The table collects optB88-vdW results from SIESTA for the minimum direct gaps of 14 crystals that contain aluminium. A relaxation with PBEsol provides the crystal structures used here. Only the mean atomic mass derives from the formula itself, not from the calculations.

| crystal | structure | mean atomic mass (u) | minimum direct gap (eV) |
|---|---|---|---|
| AlIn2As3 | I-4m2 | 80.23 | 0.4 |
| AlBiO3 | R3c | 56.79 | 3.0 |
| ScHf2AlO7 | C2 | 49.17 | 4.1 |
| YAlInN3 | I4mm | 45.45 | 1.1 |
| Al6InAs2P5 | Imm2 | 41.53 | 1.3 |
| YAl2InN4 | Pmmm | 39.21 | 1.3 |
| Al3Ga2InN6 | P3m1 | 34.94 | 1.2 |
| YScAlN3 | I4mm | 33.81 | 0.5 |
| YAlO3 | R-3c | 32.78 | 5.2 |
| AlCuO2 | R-3m | 30.63 | 1.2 |
| AlGaO3 | Cm | 28.94 | 3.4 |
| ZnAl2O4 | spinel | 26.19 | 4.3 |
| Sc3Al2N5 | I4/mmm | 25.89 | 0.3 |
| TiAl2O5 | Cmc2_1 | 22.73 | 3.4 |

No consistent trend links the minimum direct gap to the mean atomic mass among the crystals listed. With 5.2 eV, YAlO3 tops the table in minimum direct gap, and Sc3Al2N5 comes last with 0.3 eV.